Calculated minimum optical phonon frequency and lattice parameter c for crystals of space group C222 that contain tungsten

For 10 crystals of space group C222 that contain tungsten, the minimum optical phonon frequency and lattice parameter c were computed at the PET-MAD-S 1.6 level in UPET and are listed here.

<table>
<tr><th>crystal</th><th>min. optical phonon at Γ (cm⁻¹)</th><th>c (Å)</th></tr>
<tr><td>NbW2Si6</td><td>157</td><td>6.5792</td></tr>
<tr><td>NbGa6W2</td><td>−31</td><td>6.7193</td></tr>
<tr><td>Ta2WGe6</td><td>105</td><td>6.7404</td></tr>
<tr><td>Ti2VWSi8</td><td>159</td><td>4.6381</td></tr>
<tr><td>WMo2Si6</td><td>168</td><td>6.5903</td></tr>
<tr><td>Ti2WGe6</td><td>112</td><td>6.6871</td></tr>
<tr><td>W2MoSi6</td><td>150</td><td>6.5989</td></tr>
<tr><td>Nb2WGe6</td><td>112</td><td>6.7623</td></tr>
<tr><td>NbAl6W2</td><td>−98</td><td>6.8246</td></tr>
<tr><td>NbW2Ge6</td><td>111</td><td>6.7768</td></tr>
</table>

NbAl6W2 came out with the largest lattice parameter c, 6.8246 Å, while Ti2VWSi8 had the smallest lattice parameter c, 4.6381 Å. As a tendency, a larger lattice parameter c went with a lower minimum optical phonon frequency in this table. Comparing Nb2WGe6 with NbGa6W2 gave an exception. Nb2WGe6 had a larger lattice parameter c, 6.7623 Å against 6.7193 Å, and still a minimum optical phonon frequency that was higher, 112 cm⁻¹ against −31 cm⁻¹. With almost equal lattice parameters c (6.7404 Å and 6.8246 Å), Ta2WGe6 and NbAl6W2 still came out with clearly different minimum optical phonon frequencies, 105 cm⁻¹ and −98 cm⁻¹.

We recorded imaginary phonon frequencies as negative numbers in the table. Any such value indicated that the structure was not stable as it stood.